## Table of density of states near the Fermi level, formation energy and Fermi velocity for crystals of space group P4/mmm

We calculated the density of states near the Fermi level, formation energy and Fermi velocity of 14 crystals of space group P4/mmm with PBEsol in Quantum ESPRESSO, and the table summarizes the results. Keep in mind that the mean atomic mass is taken from the formula and is not an outcome of the calculations.

```
crystal,DOS within 0.2 eV of the Fermi level (states/eV per atom),formation energy (eV/atom),mean atomic mass (u),mean Fermi velocity (×10⁵ m/s)
Ta2Cu,0.6,0.6833,141.82,4.667
ZnAgRe2,0.8,0.5798,136.42,5.339
CoW,0.6,0.0342,121.39,5.257
TiZn2Co,0.9,-0.0866,59.39,2.967
SrMg2Pb,0.5,-0.1168,85.86,6.435
ScZrCu2,1.1,-0.1871,65.82,2.743
TiNbAsC,0.5,-0.2458,56.93,5.523
TaVRu2,1.0,-0.2745,108.51,3.544
V2MnRu,0.8,-0.2994,64.47,3.021
HfMoC2,0.4,-0.4520,74.62,6.699
TiAl2Ni,0.5,-0.5562,40.13,3.801
NbSe2F,0.4,-1.1203,67.46,5.693
NbVN2,0.7,-1.1595,42.97,4.875
Hf2CN,0.2,-1.5498,95.75,9.067
```

The density of states near the Fermi level ranges from 0.2 states/eV per atom for Hf2CN to 1.1 states/eV per atom for ScZrCu2. The density of states near the Fermi level and the Fermi velocity tend to move in opposite directions here: a higher density of states near the Fermi level usually comes with a lower Fermi velocity. The trend does not hold for ZnAgRe2 and TiAl2Ni. The density of states near the Fermi level is 0.8 states/eV per atom for ZnAgRe2 and 0.5 states/eV per atom for TiAl2Ni, while the Fermi velocity is 5.339 ×10⁵ m/s and 3.801 ×10⁵ m/s respectively, so the Fermi velocity of ZnAgRe2 is higher. The 3 crystals that contain carbon have a mean density of states near the Fermi level of 0.4 states/eV per atom, compared with 0.7 states/eV per atom for the others.